Table of maximum atomic spin moment and defect formation energy for point defects in crystals that contain oxygen

Below are maximum atomic spin moment and defect formation energy of 10 point defects in crystals that contain oxygen. We calculated them with ABINIT at the PBEsol level.

| crystal | crystal structure | defect | max. spin moment of an atom (μB) | defect formation energy (eV) |
|---|---|---|---|---|
| LiAlO2 | P4_12_12 | Al vacancy, cell of 31 atoms | 0.61 | 13.19 |
| ZrO2 | Ccce | Zr vacancy, +2% biaxial strain in the (110) plane, cell of 23 atoms | 0.59 | 16.48 |
| AlInO3 | P6_3/mmc | Al vacancy, cell of 29 atoms | 0.53 | 12.05 |
| ZrHfO4 | P-4m2 | Hf vacancy, cell of 23 atoms | 0.52 | 16.78 |
| Al2O3 | R-3c | Al vacancy, cell of 39 atoms | 0.41 | 4.48 |
| Al2GaInO6 | R3 | Al vacancy (site 2 of 2), cell of 39 atoms | 0.40 | 11.86 |
| AlIn3O6 | R3 | In vacancy (site 2 of 3), cell of 39 atoms | 0.38 | 8.31 |
| LuAl3O6 | R3 | Al vacancy (site 2 of 3), cell of 39 atoms | 0.32 | 11.19 |
| MgZn2O3 | P-3m1 | Zn vacancy, +3% biaxial strain in the (0001) plane, cell of 23 atoms | 0.22 | 4.69 |
| Zr3HfO8 | Pmm2 | Li interstitial, cell of 25 atoms | 0.12 | 1.70 |

The Hf vacancy in ZrHfO4 has the highest defect formation energy here (16.78 eV). The Li interstitial in Zr3HfO8 has the lowest (1.70 eV). Where the maximum atomic spin moment is larger, the defect formation energy is usually higher too. The Al vacancy in Al2O3 and the Al vacancy in LuAl3O6 go against this tendency. The Al vacancy in Al2O3 has the larger maximum atomic spin moment (0.41 μB against 0.32 μB), but its defect formation energy is lower (4.48 eV against 11.19 eV).

No charged defects are considered. Each energy is for atoms exchanged with the pure elements.